For 12 crystals of space group P-3m1, the table gives densities of states at the Fermi level. Everything in it was computed with TPSS in VASP 6.6.1. Before these calculations, the structures had been relaxed with PBEsol, which is another method. The mean atomic mass column comes straight from the formula, not from the calculations.

| crystal | DOS at the Fermi level (states/eV per atom) | mean atomic mass (u) |
|---|---|---|
| TlIr2Ge2 | 0.24 | 146.8 |
| TlIr2Si2 | 0.26 | 129.0 |
| TlIr2Pb2 | 0.32 | 200.6 |
| TlIr2Sn2 | 0.36 | 165.2 |
| ZnNiSn2 | 0.38 | 90.4 |
| ZnNiGe2 | 0.39 | 67.3 |
| Ti4Al2CO | 0.39 | 34.2 |
| ZnNiPb2 | 0.39 | 134.6 |
| Ti4Al2CN | 0.49 | 33.9 |
| ZnIn2Ni | 0.50 | 88.4 |
| ZnGa2Ni | 0.51 | 65.9 |
| Ti4Al2PC | 0.55 | 36.1 |

As a rule, a higher mean atomic mass goes along with a lower density of states at the Fermi level in this table, though it doesn't hold for every pair. ZnIn2Ni and Ti4Al2CO go against it. The mean atomic mass of ZnIn2Ni is higher than that of Ti4Al2CO (88.4 u and 34.2 u), but the density of states at the Fermi level of ZnIn2Ni is higher: 0.50 states/eV per atom compared with 0.39 states/eV per atom. The series TlIr2Si2 0.26 states/eV per atom, TlIr2Ge2 0.24 states/eV per atom, TlIr2Sn2 0.36 states/eV per atom, TlIr2Pb2 0.32 states/eV per atom swaps one element for the next one down its group, and the density of states at the Fermi level goes up at some steps and down at others. The mean density of states at the Fermi level is 0.29 states/eV per atom among the 4 crystals that contain iridium and 0.45 states/eV per atom among the remaining ones. The highest density of states at the Fermi level here belongs to Ti4Al2PC, at 0.55 states/eV per atom. The lowest density of states at the Fermi level belongs to TlIr2Ge2, at 0.24 states/eV per atom.